## Crystals that contain sulfur: volume per atom, formation energy and maximum zone-centre phonon frequency without LO shift

We ran SevenNet-0 in SevenNet 0.13.0 on 12 crystals that contain sulfur. What came out is the volume per atom, formation energy and maximum zone-centre phonon frequency without LO shift you see in the table. The mean atomic mass is just the formula, worked out. No calculation needed.

| crystal | structure | volume per atom (Å³) | formation energy (eV/atom) | max. phonon at Γ, no LO shift (cm⁻¹) | mean atomic mass (u) |
|---|---|---|---|---|---|
| CdSnS2 | P4/mmm | 22.919 | -0.44 | 113 | 73.8 |
| Hg4TeSeS2 | Pmmm | 24.642 | 0.02 | 154 | 134.1 |
| Sn6SeS5 | C2/m | 25.528 | -0.41 | 193 | 79.3 |
| Zr2HfS6 | P-3m1 | 20.388 | -1.39 | 269 | 61.5 |
| Ca4As2S | P3m1 | 36.730 | -1.11 | 287 | 48.9 |
| Mg3HgS4 | Cm | 24.072 | -1.08 | 314 | 50.2 |
| ScGa2InS6 | R3 | 20.344 | -0.82 | 318 | 49.2 |
| ZrS2 | Fd-3m | 23.879 | -1.49 | 320 | 51.8 |
| HfSn3S8 | P-4m2 | 23.270 | -0.50 | 363 | 65.9 |
| GaCuS2 | P3m1 | 19.389 | -0.51 | 372 | 49.3 |
| Cu2SeS | P3m1 | 18.428 | -0.17 | 427 | 59.5 |
| TaSN | P2_1/c | 13.509 | -0.88 | 632 | 75.7 |

The volume per atom runs from 13.509 Å³ for TaSN up to 36.730 Å³ for Ca4As2S. The maximum zone-centre phonon frequency without LO shift and the volume per atom mostly pull in opposite directions. The crystals with the higher maximum zone-centre phonon frequency without LO shift tend to have the smaller volume per atom. The trend isn't perfect. Compare Ca4As2S with CdSnS2. Maximum zone-centre phonon frequency without LO shift: 287 cm⁻¹ and 113 cm⁻¹. Volume per atom: 36.730 Å³ and 22.919 Å³. So Ca4As2S has the higher maximum zone-centre phonon frequency without LO shift, but its volume per atom is larger. Same thing with ZrS2 and Zr2HfS6. Look at maximum zone-centre phonon frequency without LO shift first. ZrS2 is at 320 cm⁻¹ and Zr2HfS6 is at 269 cm⁻¹, so ZrS2 has the higher maximum zone-centre phonon frequency without LO shift. Now volume per atom. ZrS2 is at 23.879 Å³ and Zr2HfS6 is at 20.388 Å³. So the volume per atom of ZrS2 is larger.